**Bulk modulus, volume per atom and maximum zone-centre phonon frequency without LO shift in crystals that contain oxygen**

Using SIESTA and the vdW-DF-cx method, we computed the bulk modulus, volume per atom and maximum zone-centre phonon frequency without LO shift for 13 crystals that contain oxygen, and the table gathers them in one place. The mean atomic mass was not computed in the calculations but derived from the formula. Whether every crystal listed here can actually be made is a question these calculations do not answer, and some of them have so far existed only in theory.

```
crystal           structure  bulk modulus (GPa)  volume per atom (Å³)  mean atomic mass (u)  max. phonon at Γ, no LO shift (cm⁻¹)
Pb4Bi2O              I4/mmm                  50                29.385                 180.4                                 186.7
Ba2CuO2F               R-3m                  47                21.511                  64.9                                 621.0
TiPbSeO2             P4/mmm                 116                16.382                  73.2                                 357.2
W2MoO9                 Cmmm                 176                15.160                  50.6                                 967.0
LaAuO3     cubic perovskite                 164                14.147                  76.8                                 694.4
KLaSn2O6             P4/mmm                 148                13.850                  51.1                                 725.8
InWO4                  Cmmm                 189                12.306                  60.4                                 781.8
ZnFeO2                P-6m2                 162                11.405                  38.3                                 445.6
SnO2               fluorite                 190                11.399                  50.2                                 518.5
ZnCoO2                P-6m2                 167                11.095                  39.1                                 482.2
ZrO2               fluorite                 256                10.967                  41.1                                 568.0
Li2TaSbO6                R3                 133                10.709                  41.3                                 814.4
TiO2               fluorite                 264                 9.217                  26.6                                 581.1
```

The highest bulk modulus belongs to TiO2 (264 GPa), while Ba2CuO2F has the lowest (47 GPa). Crystals with a larger volume per atom tend to have a lower bulk modulus. One exception is W2MoO9. Its volume per atom of 15.160 Å³ is larger than the 10.709 Å³ of Li2TaSbO6, but its bulk modulus, at 176 GPa, is higher than that of Li2TaSbO6, at 133 GPa.